### Computed longitudinal speed of sound, elastic constant C44 and minimum optical phonon frequency of crystals of space group R3

The table lists longitudinal speed of sound, elastic constant C44 and minimum optical phonon frequency for 17 crystals of space group R3. I calculated every value with SevenNet-0, running SevenNet 0.13.0.

```
crystal    longitudinal speed of sound (km/s)  C44 (GPa)  min. optical phonon at Γ (cm⁻¹)
CsKPbH6O6                               2.842      11.33                             54.7
ZnPdPb2O6                               4.212      37.45                             56.8
In3AsO6                                 4.502      27.96                             76.3
LiHf2InO6                               4.790      43.94                            100.3
LiSn2BiO6                               4.996      54.20                            116.1
TaMnMoP3                                5.257      89.93                             97.5
MgHf2ZnO6                               5.433      47.47                            106.4
Sc2TiBiO6                               5.785      49.16                             66.3
TaWMoN3                                 5.824      63.28                             96.3
TaNbMoP3                                5.855      94.88                             87.1
YGaIn2O6                                5.879      52.82                            127.4
Ti2MnSnO6                               5.918      31.68                             91.5
ScIn3O6                                 6.096      56.28                            122.1
Sc2FeRuO6                               6.510      58.43                            140.5
AlInO3                                  6.588      53.39                            103.8
LuSc2AlO6                               7.182      85.35                            154.2
Mg2ZrTiO6                               7.466      63.69                            163.8
```

- Broadly speaking, a crystal with a higher longitudinal speed of sound also has a higher minimum optical phonon frequency, but the pattern is not strict.
- Against this, Ti2MnSnO6 has a higher longitudinal speed of sound than LiSn2BiO6 (5.918 km/s against 4.996 km/s), while its minimum optical phonon frequency is lower: 91.5 cm⁻¹ against 116.1 cm⁻¹.
- Likewise, Sc2TiBiO6 has a higher longitudinal speed of sound than LiHf2InO6, 5.785 km/s against 4.790 km/s, but a lower minimum optical phonon frequency, 66.3 cm⁻¹ against 100.3 cm⁻¹.
- With 5.785 km/s for Sc2TiBiO6 and 5.879 km/s for YGaIn2O6, the longitudinal speed of sound is close, but the minimum optical phonon frequency comes out at 66.3 cm⁻¹ and 127.4 cm⁻¹ respectively.